Crystals of space group C2/c: calculated minimum direct gaps

Listed below are 6 crystals of space group C2/c together with their minimum direct gaps. These values were obtained from calculations with GLLB-SC performed in GPAW. These calculations were performed on structures relaxed in advance with PBEsol. The column for the mean atomic mass was determined by the formula of each compound, not by the calculations.

| crystal | mean atomic mass (u) | minimum direct gap (eV) |
|---|---|---|
| BiO2 | 80.33 | 2.25 |
| In2O3 | 55.53 | 3.22 |
| AsO2 | 35.64 | 3.53 |
| SbO2 | 51.25 | 3.68 |
| KNaTiO3 | 26.33 | 6.16 |
| Al2O3 | 20.39 | 8.38 |

Of the crystals in the table, Al2O3 had the largest minimum direct gap, at 8.38 eV, and BiO2 the smallest, at 2.25 eV. The minimum direct gap and the mean atomic mass tended to move in opposite directions: where the minimum direct gap was larger, the mean atomic mass was usually lower. A comparison of SbO2 and AsO2 gave a contrary result: SbO2 had a larger minimum direct gap (3.68 eV, against 3.53 eV for AsO2), but its mean atomic mass was higher (51.25 u, against 35.64 u).